# Calculated values of electron affinity and ionisation energy for films that contain tin

Calculations with PBEsol in GPAW were made for 9 films that contain tin, and the electron affinity and ionisation energy obtained from them are listed below.

```
crystal         crystal structure                     film  electron affinity (eV)  ionisation energy (eV)
ZnCdSnO4(010)                   –  10 Å, Zn at the surface                    5.73                    6.77
Cd2SiSnP4(100)                I-4                    5.8 Å                    3.90                    4.88
SiGeSn(010)                    Cm          8.3 Å, H-capped                    3.44                    4.60
Si3GeSn2(100)                Imm2          8.2 Å, H-capped                    3.69                    4.49
SiSn(010)                      Cm          4.2 Å, H-capped                    2.99                    4.83
SiGe2Sn(10-10)             P6_3mc          3.6 Å, H-capped                    3.63                    4.80
SnO2(100)                    I4/m                    5.3 Å                    6.65                    6.91
VSnO4(100)                   Cmmm                    6.5 Å                    6.17                    6.55
SnSiO4(001)               P-42_1m                   11.9 Å                    5.18                    5.27
```

- As a tendency, the electron affinity increased along with the ionisation energy across the table.
- One exception was SiSn(010): its ionisation energy was higher than that of Si3GeSn2(100) (4.83 eV against 4.49 eV), yet its electron affinity, 2.99 eV, was smaller than the 3.69 eV of Si3GeSn2(100).
- The values of the ionisation energy spanned the range between Si3GeSn2(100), with 4.49 eV, and SnO2(100), with 6.91 eV.
- For the 6 crystals that contain silicon, the mean ionisation energy was 4.81 eV. For the rest of the table it was 6.74 eV.